In the table below are the electron affinity, minimum direct gap and ionisation energy of 9 films with (010) faces. These values were not taken from elsewhere but calculated by us with optB86b-vdW in VASP. The geometries entering these calculations come from an earlier relaxation with PBEsol.

```
crystal       crystal structure             film  electron affinity (eV)  minimum direct gap (eV)  ionisation energy (eV)
CsHClF(010)                Ima2           10.3 Å                     1.9                      4.8                   6.724
BaCSNCl(010)             P2_1/m            6.9 Å                     1.9                      3.8                   5.522
Mg2SeS(010)                Pmmn            5.3 Å                     3.0                      2.5                   5.414
MgZnO2(010)              Pmc2_1            5.6 Å                     3.5                      2.0                   5.572
Mg2SnS3(010)               Immm           13.7 Å                     3.4                      1.1                   4.477
Ge2SiN4(010)             P2_1/m            7.6 Å                     5.2                      0.9                   6.084
Ga3InN4(010)                 Cm            4.9 Å                     4.8                      0.8                   5.622
Ge2TeS(010)                  Cm           11.9 Å                     4.2                      0.8                   4.927
SiGe3(010)                 Imm2  6.5 Å, H-capped                     3.9                      0.8                   4.670
```

- For the rest of the table the mean minimum direct gap is 2.5 eV, whereas for the 3 crystals that contain germanium it is 0.8 eV.
- In most cases, the crystals whose electron affinity is larger are those whose minimum direct gap is smaller.
- This tendency does not hold everywhere. Ge2SiN4(010) has a larger electron affinity than Ge2TeS(010) (5.2 eV against 4.2 eV), yet its minimum direct gap of 0.9 eV is larger than the 0.8 eV of Ge2TeS(010).